Calculated maximum atomic spin moment and outward shift of the neighbours of hafnium vacancies

This table collects our r2SCAN results for the maximum atomic spin moment and outward shift of the neighbours of 8 hafnium vacancies. We run all calculations in VASP 6.6.1.

| crystal | crystal structure | defect | max. spin moment of an atom (μB) | mean outward shift of neighbours (Å) |
|---|---|---|---|---|
| ZrHf2TiO8 | P-42m | Hf vacancy, cell of 23 atoms | 0.537 | 0.278 |
| ZrHfO4 | Pc | Hf vacancy, cell of 23 atoms | 0.734 | 0.211 |
| Hf3SnO8 | Immm | Hf vacancy (site 2 of 2), cell of 23 atoms | 0.666 | 0.208 |
| Hf2SiGeO8 | I-4 | Hf vacancy (site 1 of 2), cell of 23 atoms | 0.635 | 0.196 |
| HfO2 | P4_2/mnm | Hf vacancy, cell of 23 atoms | 0.674 | 0.167 |
| Hf2GeSnO8 | Pmmm | Hf vacancy (site 2 of 3), cell of 23 atoms | 0.532 | 0.135 |
| HfTiO4 | P2_12_12 | Hf vacancy, cell of 23 atoms | 0.665 | 0.088 |
| ZrHf3O8 | P-42m | Hf vacancy (site 2 of 2), cell of 23 atoms | 0.674 | 0.042 |

In this table, outward shift of the neighbours and maximum atomic spin moment show no clear relation. Of all entries, the Hf vacancy in ZrHf2TiO8 shows the largest outward shift of the neighbours (0.278 Å) and the Hf vacancy in ZrHf3O8 the smallest outward shift of the neighbours (0.042 Å).